For 9 crystals that contain platinum, the minimum optical phonon frequency, volume per atom and transverse speed of sound were calculated with EAM, using LAMMPS. The results are collected in the table that follows.

| crystal | structure | min. optical phonon at Γ (cm⁻¹) | volume per atom (Å³) | transverse speed of sound (km/s) |
|---|---|---|---|---|
| Co3NiCu5Pt | P4mm | 49.4 | 11.7 | 2.366 |
| Co2NiPt | P4/mmm | 150.5 | 11.7 | 2.102 |
| Fe2PdPt | I4/mmm | 105.0 | 13.0 | 2.055 |
| Fe3NiPdPt | Amm2 | 109.4 | 12.4 | 2.035 |
| FeCoNiPt | P4mm | 108.5 | 11.8 | 1.907 |
| Fe3Pt5 | Pm | 56.7 | 13.4 | 1.878 |
| NiCu7Ag2Pt2 | Pmmm | 56.5 | 12.9 | 1.673 |
| Al3Cu2Pt | Fmm2 | 63.8 | 14.7 | 1.544 |
| AlCoPt | half-Heusler | 195.5 | 15.5 | 1.300 |

In this table, the transverse speed of sound and the minimum optical phonon frequency show no clear relation to each other. The spread in minimum optical phonon frequency is bounded by Co3NiCu5Pt, at 49.4 cm⁻¹, and AlCoPt, at 195.5 cm⁻¹. Separating out the 3 crystals that contain copper gives an average minimum optical phonon frequency of 56.6 cm⁻¹ for this group and 120.9 cm⁻¹ for all others.